This table holds calculated ionisation energy and electron affinity for 10 films with (001) faces. The method was r2SCAN, and the program was VASP. The crystal structures were relaxed beforehand with PBEsol.

```
crystal        crystal structure                   film  ionisation energy (eV)  electron affinity (eV)
ZrHfO4(001)                 P2_1                 10.5 Å                     3.9                   1.193
MgO(001)               rock salt                  4.2 Å                     5.5                   1.505
Mg3Zn2O5(001)               Immm                 22.5 Å                     4.4                   2.550
BaS2(001)                   Cmcm                 15.0 Å                     3.9                   2.767
Mg6SiGe2(001)               Immm                 13.5 Å                     4.0                   3.407
Ge3Sn(001)                  C2/m       14.3 Å, H-capped                     4.2                   3.964
AgCl(001)              rock salt                 21.8 Å                     5.5                   4.011
VO2(001)                  rutile                  4.2 Å                     5.1                   4.973
AgF(001)               rock salt                  9.8 Å                     6.4                   6.031
CrO2(001)                      –  7 Å, O at the surface                     6.4                   6.303
```

As a rule, though not in every case, the crystals with a higher ionisation energy also have a larger electron affinity. An exception is MgO(001). Its ionisation energy, 5.5 eV, is higher than that of Ge3Sn(001), 4.2 eV, but its electron affinity, 1.505 eV, is smaller than the 3.964 eV of Ge3Sn(001).